Computed with r2SCAN (unnamed code): bulk modulus and band gap for 7 crystals that contain mercury. The mean atomic mass needs no calculation, just the formula.

| crystal | bulk modulus (GPa) | mean atomic mass (u) | band gap (eV) |
|---|---|---|---|
| CdHg2Te3 (P3m1) | 39.9 | 149.40 | 0.0 |
| Cd5HgSe3S3 (P3m1) | 55.3 | 91.31 | 0.6 |
| Mg2HgSeS2 (Cm) | 55.6 | 65.38 | 2.0 |
| Li4Mg3Hg (Im-3m) | 29.6 | 37.66 | 0.0 |
| ZnHg2TeS2 (Imm2) | 55.5 | 109.71 | 0.2 |
| Cu2HgSiTeSeS2 (Cm) | 63.8 | 78.31 | 0.5 |
| CdHg3Te4 (P-43m) | 40.0 | 153.07 | 0.0 |

- The highest bulk modulus belongs to Cu2HgSiTeSeS2 (63.8 GPa) and the lowest to Li4Mg3Hg (29.6 GPa).
- A larger band gap usually goes with a higher bulk modulus.
- Cd5HgSe3S3 and ZnHg2TeS2 go against this: Cd5HgSe3S3 has the larger band gap (0.6 eV vs 0.2 eV), yet its bulk modulus is lower (55.3 GPa vs 55.5 GPa).
- For the 4 entries that contain sulfur, the bulk modulus averages 57.5 GPa. The remaining ones average 36.5 GPa.